For 11 crystals that contain sodium, we report the density and volume per atom as obtained from calculations with PBE, run in the unnamed code. The mean atomic mass is included for reference and comes from the formula, not from the calculations.

```json
[
  {"crystal": "Na3TlCl4 (Im-3m)", "mean atomic mass (u)": 52, "density (g/cm³)": 3.537, "volume per atom (Å³)": 24.36},
  {"crystal": "NaCl (I4/mmm)", "mean atomic mass (u)": 29, "density (g/cm³)": 2.099, "volume per atom (Å³)": 23.12},
  {"crystal": "Na2P3 (R-3m)", "mean atomic mass (u)": 28, "density (g/cm³)": 2.240, "volume per atom (Å³)": 20.60},
  {"crystal": "Na2Sb (P4/mmm)", "mean atomic mass (u)": 56, "density (g/cm³)": 2.752, "volume per atom (Å³)": 33.74},
  {"crystal": "Na3F2 (P-3m1)", "mean atomic mass (u)": 21, "density (g/cm³)": 1.463, "volume per atom (Å³)": 24.29},
  {"crystal": "Na4TeC (P4/mmm)", "mean atomic mass (u)": 39, "density (g/cm³)": 2.434, "volume per atom (Å³)": 26.33},
  {"crystal": "NaInTe (P4/mmm)", "mean atomic mass (u)": 88, "density (g/cm³)": 3.321, "volume per atom (Å³)": 44.24},
  {"crystal": "Rb3NaH (Pm-3m)", "mean atomic mass (u)": 56, "density (g/cm³)": 1.855, "volume per atom (Å³)": 50.19},
  {"crystal": "Na3ScTe (P4mm)", "mean atomic mass (u)": 48, "density (g/cm³)": 2.507, "volume per atom (Å³)": 32.00},
  {"crystal": "NaCl (P-3m1)", "mean atomic mass (u)": 29, "density (g/cm³)": 2.078, "volume per atom (Å³)": 23.35},
  {"crystal": "NaY4Tl3 (Im-3m)", "mean atomic mass (u)": 124, "density (g/cm³)": 7.425, "volume per atom (Å³)": 27.73}
]
```

The volume per atom ranges from 20.60 Å³ for Na2P3 up to 50.19 Å³ for Rb3NaH. In general, the mean atomic mass follows the volume per atom: where the volume per atom is larger, the mean atomic mass is usually higher too. Set against NaY4Tl3, Rb3NaH breaks the pattern: with 50.19 Å³ its volume per atom is larger than the 27.73 Å³ of NaY4Tl3, but with 56 u its mean atomic mass is lower than the 124 u of NaY4Tl3. The crystals Na3F2 and NaCl (I4/mmm) likewise depart from the tendency. Although Na3F2 has the larger volume per atom of the two, 24.29 Å³ against 23.12 Å³ for NaCl (I4/mmm), it shows the lower mean atomic mass, 21 u against 29 u. Averaged over the 3 crystals that contain chlorine, the volume per atom is 23.61 Å³. For the remaining crystals the mean is 32.39 Å³.